The table lists the band gap and effective electron mass of 12 crystals that contain germanium, calculated with GLLB-SC in GPAW. The calculations used structures that had previously been relaxed with PBEsol. The mean atomic mass in the table is not a result of the calculations. It follows directly from the chemical formula.

| crystal | structure | mean atomic mass (u) | band gap (eV) | electron mass (mₑ) |
|---|---|---|---|---|
| CdGeN2 | R-3m | 53 | 0.821 | 0.1 |
| Ge3SnSe8 | P-4 | 81 | 2.484 | 0.5 |
| HfSiGe4N8 | R3m | 44 | 3.136 | 0.2 |
| Ge3N4 | I-43d | 39 | 3.260 | 0.2 |
| Si2Ge3SnN8 | Pm | 36 | 3.744 | 0.3 |
| Si3Ge3N8 | R-3m | 30 | 4.497 | 0.4 |
| ZrSi4GeN8 | Pm | 28 | 4.540 | 0.6 |
| Si3Ge3N8 | R3 | 30 | 4.833 | 0.3 |
| SiGeN2O | Cc | 29 | 6.228 | 0.4 |
| ZrGeO4 | I4_1/a | 38 | 6.850 | 0.9 |
| HfGeO4 | I4_1/a | 53 | 7.024 | 0.5 |
| SiGeO4 | C222_1 | 27 | 7.710 | 0.6 |

A larger band gap generally goes with a larger effective electron mass, although not in every case. The tendency does not hold for Si3Ge3N8 (R3) and Ge3SnSe8. Although Si3Ge3N8 (R3) has a larger band gap, 4.833 eV compared with 2.484 eV, its effective electron mass of 0.3 mₑ is smaller than the 0.5 mₑ of Ge3SnSe8. SiGeO4 shows the largest band gap, 7.710 eV. At the other end, CdGeN2 has the smallest band gap, 0.821 eV. Averaged over the 4 crystals that contain oxygen, the band gap is 6.953 eV, against 3.414 eV for the rest.